**Lattice parameter c, density and band gap of crystals of space group C2**

Below, 13 crystals of space group C2 are listed together with their lattice parameter c, density and band gap. All values were computed in CP2K with optB88-vdW.

| crystal | c (Å) | density (g/cm³) | band gap (eV) |
|---|---|---|---|
| SiO2 | 4.918 | 1.95 | 6.322 |
| Si2SnO6 | 5.649 | 3.65 | 3.305 |
| Al2Ag2SeS3 | 5.912 | 4.11 | 1.673 |
| SeS5 | 7.539 | 2.70 | 1.445 |
| Al2Au2SeS3 | 5.774 | 5.92 | 1.425 |
| Al2Cu2SeS3 | 5.428 | 3.77 | 1.393 |
| ZrTaSi2Ge2 | 5.155 | 7.79 | 0.000 |
| TiNbSi2Ge2 | 5.045 | 5.98 | 0.000 |
| AuSnAs | 6.785 | 8.21 | 0.000 |
| HfTiSi2Ge2 | 5.130 | 7.12 | 0.000 |
| ZrHfSi2Ge2 | 5.254 | 7.36 | 0.000 |
| Ti2Ta3NbC6 | 5.434 | 10.19 | 0.000 |
| TiVSi2Ge2 | 4.951 | 5.58 | 0.000 |

No crystal in the table exceeds the density of Ti2Ta3NbC6 (10.19 g/cm³), and none falls below that of SiO2 (1.95 g/cm³). A larger band gap is, for most entries, accompanied by a lower density. This does not apply to every pair. Si2SnO6 has a larger band gap than SeS5 (3.305 eV and 1.445 eV) and nevertheless a higher density (3.65 g/cm³ and 2.70 g/cm³). Among the entries, 4 crystals contain sulfur. Their mean density is 4.12 g/cm³, against 6.43 g/cm³ for the rest of the table.